We ran LDA calculations in GPAW on 6 crystals of space group C2/m that contain arsenic, and the table shows the resulting volume per atom and band gap.

```json
[
  {"crystal": "NbAs2", "volume per atom (Å³)": 17.349, "band gap (eV)": 0.000},
  {"crystal": "BaMg2BiAs", "volume per atom (Å³)": 28.865, "band gap (eV)": 0.603},
  {"crystal": "TaAs2", "volume per atom (Å³)": 17.317, "band gap (eV)": 0.000},
  {"crystal": "Mg3As2", "volume per atom (Å³)": 20.357, "band gap (eV)": 0.827},
  {"crystal": "Mg3SbAs", "volume per atom (Å³)": 22.715, "band gap (eV)": 0.400},
  {"crystal": "WAs2", "volume per atom (Å³)": 16.401, "band gap (eV)": 0.000}
]
```

Sorting the table by band gap shows the volume per atom mostly rising with it, so crystals with a larger band gap usually have a larger volume per atom. The tendency does not hold for Mg3As2 and BaMg2BiAs. Although the band gap of Mg3As2 is larger (0.827 eV against 0.603 eV), its volume per atom is smaller than that of BaMg2BiAs (20.357 Å³ against 28.865 Å³). LDA usually gives volumes slightly smaller than measured, and so densities that are slightly too high.